## Computed maximum zone-centre phonon frequency without LO shift, minimum optical phonon frequency, density and volume per atom in crystals that contain silicon

The table below lists the maximum zone-centre phonon frequency without LO shift, minimum optical phonon frequency, density and volume per atom of 9 crystals that contain silicon, which I calculated with PET-OMAD-S in UPET.

```
crystal,structure,"max. phonon at Γ, no LO shift (cm⁻¹)",min. optical phonon at Γ (cm⁻¹),density (g/cm³),volume per atom (Å³)
Si7Ge,P3m1,493.0,66,2.751,20.31
Si9Sn,I-4m2,488.5,60,2.901,21.26
SiC2,P-3m1,1147.7,187,3.189,9.04
TiSi2,Fddd,425.9,162,4.177,13.79
Si5SnN8,I-4,968.0,134,4.207,10.47
SiGe3,P-3m1,387.5,51,4.649,21.97
TiVSi3Ge,C2,426.1,161,5.223,13.55
Hf2Si2PCl,P4mm,361.9,100,8.035,16.52
Ti3W3Si4,Amm2,486.8,98,9.390,14.28
```

The smallest volume per atom belonged to SiC2 (9.04 Å³) and the largest volume per atom to SiGe3 (21.97 Å³). Crystals with a larger volume per atom mostly had a lower minimum optical phonon frequency. TiSi2 and Si5SnN8 did not fit this. The volume per atom of TiSi2 was larger (13.79 Å³ against 10.47 Å³), but its minimum optical phonon frequency was higher, 162 cm⁻¹ against 134 cm⁻¹. Averaged over the 3 crystals that contain germanium, the volume per atom was 18.61 Å³. For the others the mean was 14.23 Å³.